## Computed minimum direct gaps of crystals that contain sulfur

The following table gives the minimum direct gaps of 14 crystals that contain sulfur. The values are results of PBE calculations carried out in FLEUR. The crystal structures had been relaxed beforehand with PBEsol. The mean atomic mass is fixed by the composition and is not an outcome of the calculations.

```
crystal      structure  minimum direct gap (eV)  mean atomic mass (u)
RbLuS2            R-3m                    3.034                  81.1
BaCaS2            R-3m                    2.483                  60.4
LiScS2            R-3m                    2.424                  29.0
NaInS2            R-3m                    2.097                  50.5
Mg2Zn3Se2S3        R3m                    1.948                  49.9
Ag2S             Pn-3m                    1.717                  82.6
NaBiS2            R-3m                    1.644                  74.0
Zn2CdSeS2         P3m1                    1.364                  64.4
LiInS2            P3m1                    0.742                  46.5
ZrSO            P4/nmm                    0.695                  46.4
Cd4TeS3          P-4m2                    0.600                  84.2
Pb3Se2S           Immm                    0.245                 135.3
Cu2ZnSnS4          I-4                    0.178                  54.9
GeSnSeS            R3m                    0.160                  75.6
```

Whether the minimum direct gap is high or low tells little about the mean atomic mass of these crystals. The largest minimum direct gap belongs to RbLuS2 (3.034 eV) and the smallest to GeSnSeS (0.160 eV).